# Calculated effective hole mass and band gap of crystals of three elements

Using the unnamed code with HISS, we calculated the effective hole mass and band gap of 6 crystals of three elements. The results are tabulated here. The structures used here come from relaxations with HSE06+D3. Mean atomic masses follow directly from the chemical formulae and were not computed.

| crystal | structure | hole mass (mₑ) | mean atomic mass (u) | band gap (eV) |
|---|---|---|---|---|
| YSiTe3 | P-31m | 0.3 | 99.96 | 1.78 |
| Ga2SnI6 | R3 | 1.1 | 113.28 | 2.96 |
| TeH27C17 | P-1 | 1.7 | 7.98 | 2.96 |
| H4SeC7 | Pbca | 1.6 | 13.92 | 3.63 |
| H27SeC17 | P-1 | 3.0 | 6.90 | 3.73 |
| SeCO | R3m | 2.6 | 35.66 | 5.73 |

Across the set, band gap spans 1.78 eV (YSiTe3) to 5.73 eV (SeCO). A larger band gap mostly goes with a larger effective hole mass, though not in every case. An exception is H4SeC7, whose band gap of 3.63 eV exceeds that of TeH27C17 (2.96 eV), yet whose effective hole mass (1.6 mₑ) is smaller than that of TeH27C17 (1.7 mₑ). A mean band gap of 4.36 eV is found for the 3 crystals that contain selenium. The remaining crystals average 2.57 eV.